# Results for point defects in crystals that contain platinum: substitution energy and density of states near the Fermi level

Here we collect substitution energy and density of states near the Fermi level of 9 point defects in crystals that contain platinum, each value calculated with PBE using VASP.

| crystal | crystal structure | defect | substitution energy (eV) | DOS within 0.4 eV of the Fermi level (states/eV per atom) |
|---|---|---|---|---|
| Pt2SiGe | Pmc2_1 | Zn-doped, cell of 32 atoms | -0.2 | 0.257 |
| Pt2Si3 | P6_3/mmc | Fe-doped, cell of 30 atoms | 0.3 | 0.306 |
| Li2Ga4PtRh | R-3m | Sn-doped, +2% biaxial strain in the (0001) plane, cell of 32 atoms | 0.4 | 0.316 |
| Al4CuPt | I422 | Ga-doped, cell of 24 atoms | 0.3 | 0.372 |
| BaPtP | P2_13 | Se-doped, cell of 24 atoms | 0.1 | 0.414 |
| GaPt6Bi | P4/mmm | Zn-doped, cell of 32 atoms | 0.1 | 0.521 |
| SrPt2 | cubic Laves | Ba-doped, cell of 24 atoms | 0.3 | 0.562 |
| TiAl6Pt2 | I4/mmm | Pb-doped, cell of 36 atoms | 2.1 | 0.609 |
| PtIr3 | Cmmm | Zn-doped, cell of 32 atoms | -0.6 | 1.170 |

The density of states near the Fermi level is highest for Zn-doped PtIr3 (1.170 states/eV per atom) and lowest for Zn-doped Pt2SiGe (0.257 states/eV per atom). In this table the substitution energy and the density of states near the Fermi level show no clear relation. All defects here are neutral. Their energies assume that atoms are exchanged with the pure elements.